**Computed lattice thermal conductivity at 300 K, density and mean nearest-neighbour distance of crystals that contain beryllium**

We calculated lattice thermal conductivity at 300 K, density and mean nearest-neighbour distance for 8 crystals that contain beryllium. The method was PET-OMAD-S, and the program was UPET. The formula of each crystal fixes its mean atomic mass. The calculations play no part in it.

```
crystal,structure,lattice thermal conductivity at 300 K (W/(m K)),density (g/cm³),mean nearest-neighbour distance (Å),mean atomic mass (u)
KBe2BO3F2,R32,3,2.38,1.599,17
CaBe2N2,I4/mcm,13,2.78,1.814,17
SrBe2N2,I4/mcm,14,3.81,1.857,27
Be2TeS,P-4m2,54,4.11,2.220,44
MgBe3Se4,P-43m,27,4.00,2.291,46
MgBeSe2,P-4m2,23,3.75,2.337,48
ZnBeSe2,R3m,23,4.92,2.277,58
Be4Te3Se,P-4m2,47,4.98,2.366,62
```

On the whole, the lattice thermal conductivity at 300 K follows the density upward. ZnBeSe2 and MgBe3Se4 go against the tendency. The density is higher for ZnBeSe2, at 4.92 g/cm³ against 4.00 g/cm³. Its lattice thermal conductivity at 300 K is still lower, at 23 W/(m K) against 27 W/(m K). Be2TeS has the highest lattice thermal conductivity at 300 K in the table, at 54 W/(m K). KBe2BO3F2 has the lowest, at 3 W/(m K). Consider ZnBeSe2 and Be4Te3Se. Their density is almost equal, at 4.92 g/cm³ and 4.98 g/cm³. Their lattice thermal conductivity at 300 K is not, at 23 W/(m K) and 47 W/(m K).